## Data for crystals that contain lutetium: Drude plasma energy and minimum optical phonon frequency

The following table contains calculated values of the Drude plasma energy and minimum optical phonon frequency for 11 crystals that contain lutetium. The calculations were carried out in the unnamed plane-wave code with PBEsol. Unlike the other columns, the mean atomic mass was not calculated but derived from the formula.

| crystal | structure | Drude plasma energy (eV) | mean atomic mass (u) | min. optical phonon at Γ (cm⁻¹) |
|---|---|---|---|---|
| LuCdGe | P6_3mc | 4.337 | 120.0 | 29.41 |
| Lu3Sb2S | P-3m1 | 3.568 | 133.4 | 72.63 |
| Lu3MgO | Pm-3m | 3.373 | 113.0 | 99.63 |
| Lu4O | Pm-3m | 3.958 | 143.2 | 110.45 |
| LuPd3 | Cu3Au type | 4.850 | 123.6 | 116.88 |
| LuNi2 | cubic Laves | 3.252 | 97.5 | 117.86 |
| LuPt3 | Cu3Au type | 4.910 | 190.1 | 122.51 |
| LuAl3 | Cu3Au type | 6.117 | 64.0 | 189.09 |
| LuC2 | I4/mmm | 7.492 | 66.3 | 332.62 |
| LuB2 | P6/mmm | 5.909 | 65.5 | 362.95 |
| LuH2 | fluorite | 5.134 | 59.0 | 997.05 |

In this set, the Drude plasma energy is highest for LuC2 and lowest for LuNi2, with values of 7.492 eV and 3.252 eV. A higher minimum optical phonon frequency tends to go with a higher Drude plasma energy in this table. This does not hold for LuNi2 and LuCdGe. The minimum optical phonon frequency of LuNi2 is higher (117.86 cm⁻¹ against 29.41 cm⁻¹), but its Drude plasma energy is lower (3.252 eV against 4.337 eV). A further exception is given by LuH2 and LuAl3. The higher minimum optical phonon frequency is found for LuH2 (997.05 cm⁻¹ against 189.09 cm⁻¹), yet its Drude plasma energy (5.134 eV) is lower than that of LuAl3 (6.117 eV).